Computed band gap and volume per atom for crystals that contain oxygen

Below are SCAN values of band gap and volume per atom for 7 crystals that contain oxygen, all calculated with VASP.

```
crystal    structure  band gap (eV)  volume per atom (Å³)
AlInO3           R3m           2.86                 10.82
Ca2SeO        P4/mmm           2.53                 20.58
CaTiO3          P4mm           2.53                 11.65
BaSrTi2O6       Pmm2           2.43                 12.42
ScAuO2          R-3m           2.03                 13.78
Sr2HfRuO6     P4/mmm           0.00                 12.91
Ta3RuO8         Cmmm           0.00                 11.48
```

Knowing the volume per atom of a crystal here says little about its band gap. The volume per atom is largest for Ca2SeO, at 20.58 Å³, and smallest for AlInO3, at 10.82 Å³.